SIESTA 5.4.2 was used to compute the density and mean nearest-neighbour distance of 10 crystals that contain zirconium with LDA. The table collects the results. Unlike the other values, the mean atomic mass is fixed by the formula alone.

```json
[
  {"crystal": "Zr4HfN5 (I4/m)", "mean atomic mass (u)": 61.3, "density (g/cm³)": 8.8, "mean nearest-neighbour distance (Å)": 2.24},
  {"crystal": "Zr2CN (R-3m)", "mean atomic mass (u)": 52.1, "density (g/cm³)": 7.1, "mean nearest-neighbour distance (Å)": 2.30},
  {"crystal": "ZrSn3S8 (P2/m)", "mean atomic mass (u)": 58.7, "density (g/cm³)": 4.5, "mean nearest-neighbour distance (Å)": 2.56},
  {"crystal": "ZrTi2MoC4 (C2/m)", "mean atomic mass (u)": 41.4, "density (g/cm³)": 6.6, "mean nearest-neighbour distance (Å)": 2.15},
  {"crystal": "ZrNb2Pb3O9 (Pm)", "mean atomic mass (u)": 69.5, "density (g/cm³)": 8.7, "mean nearest-neighbour distance (Å)": 2.14},
  {"crystal": "ZrS (WC type)", "mean atomic mass (u)": 61.6, "density (g/cm³)": 6.0, "mean nearest-neighbour distance (Å)": 2.60},
  {"crystal": "Sc2ZrNbAg4 (Pmm2)", "mean atomic mass (u)": 88.2, "density (g/cm³)": 8.3, "mean nearest-neighbour distance (Å)": 2.85},
  {"crystal": "SrZrO3 (Pnma)", "mean atomic mass (u)": 45.4, "density (g/cm³)": 5.6, "mean nearest-neighbour distance (Å)": 2.16},
  {"crystal": "Zr2Se3S (P3m1)", "mean atomic mass (u)": 75.2, "density (g/cm³)": 5.4, "mean nearest-neighbour distance (Å)": 2.62},
  {"crystal": "ZrTiO4 (P2_1/c)", "mean atomic mass (u)": 33.8, "density (g/cm³)": 5.0, "mean nearest-neighbour distance (Å)": 1.95}
]
```

Sort the crystals by mean nearest-neighbour distance, and the mean atomic mass mostly climbs along with it. Zr2CN and ZrNb2Pb3O9 go against the trend. The mean nearest-neighbour distance is 2.30 Å for Zr2CN and 2.14 Å for ZrNb2Pb3O9. But the mean atomic mass is 52.1 u for Zr2CN and 69.5 u for ZrNb2Pb3O9, so it is lower for Zr2CN. Similar mean nearest-neighbour distance does not mean similar mean atomic mass. ZrNb2Pb3O9 and SrZrO3 show this, with a mean nearest-neighbour distance of 2.14 Å and 2.16 Å but a mean atomic mass of 69.5 u and 45.4 u. Whether all of these crystals can be made is a separate question. These calculations do not answer it. Some of the crystals are known only on paper.